# Computed elastic constant C33, elastic constant C13 and Poisson's ratio for crystals that contain magnesium

This table lists the elastic constant C33, elastic constant C13 and Poisson's ratio of 17 crystals that contain magnesium, calculated with MACE-MPA-0 in MACE.

| crystal | structure | C33 (GPa) | C13 (GPa) | Poisson's ratio |
|---|---|---|---|---|
| Mg2ScAl3O8 | R-3m | 362.6 | 89 | 0.282 |
| LaMgPO | R-3m | 198.1 | 59 | 0.275 |
| MgMn2GaNi4 | R-3m | 270.4 | 66 | 0.358 |
| Mg3Cd5O8 | P3m1 | 165.5 | 74 | 0.371 |
| Mg3Si2GeP6 | P31m | 130.6 | 36 | 0.364 |
| Mg3Hg2Se5 | I-4m2 | 51.4 | 35 | 0.333 |
| Mg2Co3Pd3C2 | P-4m2 | 232.6 | 97 | 0.336 |
| MgZn2CdTe4 | P3m1 | 76.7 | 24 | 0.325 |
| SrMgS2 | R-3m | 109.0 | 33 | 0.261 |
| MgSc2Si2O8 | P-3c1 | 133.2 | 80 | 0.368 |
| MgTiZnSnO6 | R3 | 198.6 | 52 | 0.306 |
| Mg8TeSe3S4 | P3m1 | 81.9 | 33 | 0.350 |
| Mg2InAgS4 | I-42m | 65.6 | 47 | 0.365 |
| MgCl2 | I-42d | 11.9 | 5 | 0.245 |
| Mg2Fe3Co3C2 | P-4m2 | 296.0 | 102 | 0.287 |
| Mg3Cd2Te2Se3 | R3m | 68.4 | 26 | 0.342 |
| Mg6TeSeO12 | R-3 | 214.1 | 80 | 0.271 |

At 102 GPa, the elastic constant C13 of Mg2Fe3Co3C2 is the highest elastic constant C13 here. The lowest elastic constant C13 is that of MgCl2, at 5 GPa. In most cases, the crystals with a higher elastic constant C33 also show a higher elastic constant C13. Compare SrMgS2 with Mg2InAgS4. Although the elastic constant C33 of SrMgS2 is higher (109.0 GPa against 65.6 GPa), its elastic constant C13 is lower, at 33 GPa against 47 GPa.